Single layers: mean nearest-neighbour distance and ionisation energy

Here we look at 10 single layers. For each one, PW91 calculations in SIESTA 5.4.2 gave the mean nearest-neighbour distance and ionisation energy shown in the table.

```
crystal	mean nearest-neighbour distance (Å)	ionisation energy (eV)
AlF3	1.85	10.77
LaCl3	2.82	8.18
PtO2	2.05	7.22
TiSnS4	2.50	6.55
CrBr2Cl	2.45	6.46
MoS2	2.43	6.00
InS	2.57	5.78
GeO	1.96	5.49
GaBi2SbTe6	2.97	5.19
CaO	2.35	3.46
```

The mean nearest-neighbour distance does not follow the ionisation energy in any clear way here. The largest mean nearest-neighbour distance in the table belongs to GaBi2SbTe6 (2.97 Å), the smallest to AlF3 (1.85 Å).